## Calculated minimum direct gap and effective hole mass, crystals that contain oxygen

The following table holds minimum direct gap and effective hole mass of 6 crystals that contain oxygen, as computed with PBE in CP2K. The structures come from an earlier relaxation with PBEsol, a different method from the one used here. The mean atomic mass is not a calculated result. It follows directly from the formula.

| crystal | minimum direct gap (eV) | mean atomic mass (u) | hole mass (mₑ) |
|---|---|---|---|
| Li8SO3 (P-42m) | 2.7 | 11.3 | 1.641 |
| TiSiGeSnO8 (Imm2) | 1.9 | 32.9 | 1.653 |
| AlGaIn2O6 (P-6m2) | 2.2 | 42.2 | 1.828 |
| NbInO4 (P-4m2) | 2.3 | 45.3 | 1.549 |
| Lu2MgO4 (I4/mmm) | 3.5 | 62.6 | 1.314 |
| TaNO (P2_1/c) | 2.2 | 70.3 | 1.221 |

For the effective hole mass, AlGaIn2O6 leads the table with 1.828 mₑ, and TaNO comes last with 1.221 mₑ. We see a general tendency for a larger effective hole mass to go with a lower mean atomic mass. Compare AlGaIn2O6 with Li8SO3: the effective hole mass of AlGaIn2O6 is larger (1.828 mₑ against 1.641 mₑ), and still its mean atomic mass is higher, at 42.2 u against 11.3 u.